The table below lists the densities of states near the Fermi level of 15 crystals of two elements, which I calculated with PBE in CP2K. The structures were not relaxed in these runs, as that had already been done with PBEsol. I took the mean atomic mass directly from the formula, as it did not come out of the calculations.

```
crystal,structure,DOS within 0.2 eV of the Fermi level (states/eV per atom),mean atomic mass (u)
MgNb2,P6_3/mmc,0.73,70.0
Al5Mo3,Pmmm,0.61,52.8
Zn3Ni,P4/mmm,0.36,63.7
CrB2,P6/mmm,0.77,24.5
YPt,Pnma,0.57,142.0
Cd2Au3,P-3m1,0.31,163.1
CoCu,WC type,0.87,61.2
Zr2Ni,I4/mcm,1.02,80.4
AlCu,P3m1,0.31,45.3
CrSi,P2_13,1.04,40.0
VO2,rutile,0.46,27.6
AlCu3,Fm-3m,0.26,54.4
Zr2Ag,I4/mmm,0.64,96.8
Ti3Au,Cu3Au type,1.55,85.1
VMo3,Cmmm,0.54,84.7
```

Of all the crystals in the table, Ti3Au came out with the highest density of states near the Fermi level, 1.55 states/eV per atom, while AlCu3 came out with the lowest density of states near the Fermi level, 0.26 states/eV per atom. Across these crystals, knowing the density of states near the Fermi level told little about the mean atomic mass. Averaged over the 3 crystals that contain aluminium, the density of states near the Fermi level was 0.39 states/eV per atom. For the others the mean was 0.74 states/eV per atom.